**Calculated minimum direct gaps of crystals that contain sulfur**

Calculations with PBE+D3 in VASP were carried out for 6 crystals that contain sulfur. The table gives the resulting minimum direct gaps. All calculations start from geometries relaxed with r2SCAN+D3(BJ). The mean atomic mass is derived from the formula alone and does not come from the calculations.

```
crystal	minimum direct gap (eV)	mean atomic mass (u)
LiH3CS3 (Pna2_1)	2.51	15
Ga4SeS3 (Cm)	1.39	57
GaInS2 (P-3m1)	1.09	62
Sn3Se4S2 (R3)	1.01	82
SnSeS (Cm)	0.96	77
In3Se2S (Cm)	0.57	89
```

LiH3CS3 shows the largest minimum direct gap, 2.51 eV, whereas In3Se2S shows the smallest, 0.57 eV. Crystals with a higher mean atomic mass tend to have a smaller minimum direct gap. Comparing Sn3Se4S2 with SnSeS gives a counterexample. The mean atomic mass is higher for Sn3Se4S2 (82 u against 77 u), while the minimum direct gap is larger (1.01 eV against 0.96 eV).